# Computed basal-plane product of resistivity and mean free path and Poisson's ratio for crystals of space group I-4m2

Listed below are the basal-plane product of resistivity and mean free path and Poisson's ratio of 12 crystals of space group I-4m2. All values are calculated, with PBEsol as the method and the unnamed code as the program.

```
crystal    basal-plane product of resistivity and mean free path (×10⁻¹⁶ Ω m²)  Poisson's ratio
CoNiCuMo                                                                  6.91            0.338
VMoC                                                                      8.72            0.260
NbVC                                                                      9.23            0.343
InAu2Pd                                                                  10.30            0.416
InNiAu2                                                                  10.74            0.416
WMoC                                                                     11.38            0.249
TiPtRuSi2                                                                15.25            0.343
AlCuPt2                                                                  15.26            0.402
ZrPtRuSi2                                                                16.16            0.293
HfPtRuSi2                                                                16.22            0.306
TiMoN                                                                    17.32            0.283
PdPtGe                                                                   17.60            0.386
```

- The basal-plane product of resistivity and mean free path ranges from 6.91 ×10⁻¹⁶ Ω m² for CoNiCuMo to 17.60 ×10⁻¹⁶ Ω m² for PdPtGe.
- Within this set of crystals, the Poisson's ratio gives no reliable indication of the basal-plane product of resistivity and mean free path.
- CoNiCuMo and TiPtRuSi2 have nearly the same Poisson's ratio (0.338 and 0.343) but clearly different values of basal-plane product of resistivity and mean free path (6.91 ×10⁻¹⁶ Ω m² and 15.25 ×10⁻¹⁶ Ω m²).
- For the series TiPtRuSi2 15.25 ×10⁻¹⁶ Ω m², ZrPtRuSi2 16.16 ×10⁻¹⁶ Ω m², HfPtRuSi2 16.22 ×10⁻¹⁶ Ω m², which changes one element down a group, the basal-plane product of resistivity and mean free path grows at each step without interruption.
- The 5 crystals that contain platinum have a mean basal-plane product of resistivity and mean free path of 16.10 ×10⁻¹⁶ Ω m², compared with 10.66 ×10⁻¹⁶ Ω m² for the others.

These calculations leave open whether all of the crystals can actually be made, and some of them have so far existed only on paper.